### Volume per atom, effective electron mass and band gap for a set of crystals that contain oxygen

For 9 crystals that contain oxygen, we calculated the volume per atom, effective electron mass and band gap using SCAN as implemented in VASP 6.6.1, and the results are collected here.

| crystal | volume per atom (Å³) | electron mass (mₑ) | band gap (eV) |
|---|---|---|---|
| MgCd3O4 (Amm2) | 15.74 | 0.174 | 0.66 |
| SnO2 (Pbcn) | 11.87 | 0.202 | 1.98 |
| ScIn3O6 (Pc) | 12.09 | 0.275 | 2.42 |
| BaSrTi2O6 (Pmm2) | 12.42 | 0.696 | 2.43 |
| Si2GeSnO8 (Cmmm) | 9.20 | 0.321 | 3.28 |
| Si3SnO8 (Immm) | 8.84 | 0.361 | 4.49 |
| BaSrZrSnO6 (I-4) | 14.03 | 0.507 | 4.74 |
| BaSrHfSnO6 (F-43m) | 13.84 | 0.362 | 4.83 |
| BeO (P4_2/mnm) | 7.08 | 0.582 | 8.11 |

As a general tendency, the effective electron mass is larger in crystals whose band gap is larger. Compare BaSrHfSnO6 and BaSrTi2O6: the band gap is larger for BaSrHfSnO6 (4.83 eV against 2.43 eV), while the effective electron mass of BaSrHfSnO6 is smaller (0.362 mₑ against 0.696 mₑ).